Properties of crystals of space group P4/mmm: Debye temperatures

This table gives calculated Debye temperatures for 16 crystals of space group P4/mmm. The calculations used PBE and were run in the unnamed code. The mean atomic mass is not a calculated result but follows directly from the chemical formula.

<table>
<tr><th>crystal</th><th>elastic Debye temperature (K)</th><th>mean atomic mass (u)</th></tr>
<tr><td>K2OsMoO6</td><td>602.7</td><td>46.0</td></tr>
<tr><td>TiAg2MoO6</td><td>505.1</td><td>45.6</td></tr>
<tr><td>FeCo2Ni</td><td>487.3</td><td>58.1</td></tr>
<tr><td>YAlIn2</td><td>262.1</td><td>86.4</td></tr>
<tr><td>NaLiSc2Te4</td><td>251.6</td><td>78.8</td></tr>
<tr><td>ZnGaCu2</td><td>255.6</td><td>65.5</td></tr>
<tr><td>Li2MgHg</td><td>219.8</td><td>59.7</td></tr>
<tr><td>NaSc2AgTe4</td><td>226.7</td><td>91.4</td></tr>
<tr><td>Ti2MnIr</td><td>433.7</td><td>85.7</td></tr>
<tr><td>FeCoNi2</td><td>503.7</td><td>58.0</td></tr>
<tr><td>AuPd</td><td>216.3</td><td>151.7</td></tr>
<tr><td>BaSnTeO2</td><td>263.4</td><td>83.1</td></tr>
<tr><td>KTa2AgO6</td><td>480.4</td><td>60.5</td></tr>
<tr><td>La2MgZn</td><td>221.2</td><td>91.9</td></tr>
<tr><td>GaPb2SbO6</td><td>401.0</td><td>70.2</td></tr>
<tr><td>LaTi2AgO6</td><td>527.0</td><td>43.9</td></tr>
</table>

There is a general tendency for the mean atomic mass to be lower when the Debye temperature is higher. Compared with Li2MgHg, Ti2MnIr has a higher Debye temperature (433.7 K versus 219.8 K) but a higher mean atomic mass (85.7 u versus 59.7 u), contrary to the general pattern. Averaged over the 6 crystals that contain oxygen, the Debye temperature is 463.3 K. The remaining crystals give a mean of 307.8 K.